Results for crystals that contain calcium: minimum direct gaps

The following table holds calculated values of the minimum direct gaps for 11 crystals that contain calcium. The calculations were done with LDA in FLEUR MaX-R8.1. All structures used here had first been relaxed with PBEsol. The mean atomic mass in the table was not calculated but follows from the formula of each crystal.

\begin{tabular}{lrr}
\hline
crystal & mean atomic mass (u) & minimum direct gap (eV) \\
\hline
Ca2Mg2OF6 (Pmmn) & 23.52 & 4.5 \\
Ca2ZnCl2O2 (I4/mmm) & 35.49 & 3.1 \\
Ba2CaWO6 (Fm-3m) & 59.46 & 2.8 \\
CaMg2As2 (P-3m1) & 47.71 & 1.5 \\
CaZnAsF (P4/nmm) & 49.84 & 1.0 \\
SrCaPI (Pmm2) & 71.39 & 1.0 \\
CaTi2ZnO6 (P4/mmm) & 29.72 & 1.0 \\
CaCd2P2 (P-3m1) & 65.37 & 0.8 \\
CaMg2Bi2 (P-3m1) & 101.33 & 0.5 \\
Ba2CaWS6 (I4/m) & 69.09 & 0.4 \\
Ca4GeBr4 (P-43m) & 61.40 & 0.3 \\
\hline
\end{tabular}

Where the minimum direct gap is larger, the mean atomic mass is mostly lower. An exception is seen with Ba2CaWO6 and CaTi2ZnO6: Ba2CaWO6 has the larger minimum direct gap (2.8 eV against 1.0 eV), yet its mean atomic mass (59.46 u) is higher than that of CaTi2ZnO6 (29.72 u).

A further exception is found for SrCaPI and Ca4GeBr4: SrCaPI has the larger minimum direct gap (1.0 eV against 0.3 eV), yet its mean atomic mass is higher than that of Ca4GeBr4 (71.39 u against 61.40 u). The minimum direct gap is largest for Ca2Mg2OF6 (4.5 eV) and smallest for Ca4GeBr4 (0.3 eV).